**Elastic constant C12 and Young's modulus of crystals that contain chromium**

For 11 crystals that contain chromium, the elastic constant C12 and Young's modulus were calculated with PET-OMat-S, using UPET. The results are given in the following table.

| crystal | C12 (GPa) | Young's modulus (GPa) |
|---|---|---|
| TaCrN2 (R-3m) | 216.36 | 292 |
| HfCrWC3 (P3m1) | 169.71 | 402 |
| Sr2CrAuO4 (P4/mmm) | 109.67 | 120 |
| TaCr5N6 (P-6m2) | 214.31 | 459 |
| CrCo3Si4 (R3) | 116.22 | 261 |
| La2CrFeO6 (Fm-3m) | -21.27 | 165 |
| MnCrSbP (P3m1) | 28.12 | 94 |
| TaCr2CN2 (P3m1) | 166.91 | 504 |
| VCr3Si4 (R3) | 107.82 | 260 |
| ZrCr2MoN4 (P3m1) | 98.13 | 374 |
| Li2Cr3SeO8 (R-3m) | 69.82 | 172 |

Crystals with a higher Young's modulus generally also had a higher elastic constant C12. A comparison of TaCr2CN2 and TaCrN2 gave a contrary result: TaCr2CN2 had a higher Young's modulus (504 GPa, against 292 GPa for TaCrN2), but its elastic constant C12 was lower (166.91 GPa, against 216.36 GPa). Among the crystals in the table, 3 contain tantalum. Their mean elastic constant C12 was 199.19 GPa, while that of the others was 84.78 GPa.